### Work function and density of states near the Fermi level across a set of films that contain titanium

Each row of the table belongs to one of 6 films that contain titanium and gives work function and density of states near the Fermi level, calculated with r2SCAN+rVV10 in VASP. The crystal structures were relaxed beforehand with another method, LDA.

\begin{tabular}{lrrrr}
\hline
crystal & crystal structure & film & work function (eV) & DOS within 0.2 eV of the Fermi level (states/eV per atom) \\
\hline
TiTaNbMo3(010) & Cmm2 & 9.1 Å & 4.774 & 0.95 \\
Ti2Ag(001) & I4/mmm & 17.9 Å & 4.077 & 1.15 \\
Zr2TiB6(11-20) & – & 9 Å, Ti at the surface & 4.646 & 0.44 \\
HfTiN2(110) & P4/mmm & 8.7 Å & 2.160 & 0.44 \\
TiWC2(11-20) & R-3m & 4.5 Å & 4.293 & 0.43 \\
TiNb2Al9(100) & C2/m & 13.6 Å & 4.389 & 0.46 \\
\hline
\end{tabular}

Of the crystals in the table, TiTaNbMo3(010) has the largest work function, 4.774 eV, and HfTiN2(110) the smallest work function, 2.160 eV. The density of states near the Fermi level does not follow the work function in any clear way across these crystals.